For 6 antimony interstitials, the defect formation energy and density of states near the Fermi level below were calculated with r2SCAN in VASP.

\begin{tabular}{lrrrr}
\hline
crystal & crystal structure & defect & defect formation energy (eV) & DOS within 0.4 eV of the Fermi level (states/eV per atom) \\
\hline
Zr4GeSb7 & Pm & Sb interstitial, cell of 25 atoms & 5.615 & 0.4 \\
GaInSb2 & R3m & Sb interstitial, cell of 29 atoms & 2.607 & 0.1 \\
In2SbP & R3m & Sb interstitial, cell of 29 atoms & 2.710 & 0.1 \\
BaPtSb & P-6m2 & Sb interstitial, cell of 25 atoms & 1.498 & 0.4 \\
NiSb2 & Pnnm & Sb interstitial, cell of 25 atoms & 2.989 & 0.4 \\
PtSb2 & Pa-3 & Sb interstitial, cell of 49 atoms & 4.569 & 0.2 \\
\hline
\end{tabular}

The highest defect formation energy belongs to the Sb interstitial in Zr4GeSb7, the lowest to the Sb interstitial in BaPtSb. Across these entries, defect formation energy and density of states near the Fermi level vary without a clear connection. All defects are neutral. Their energies refer to exchange of atoms with the pure elements.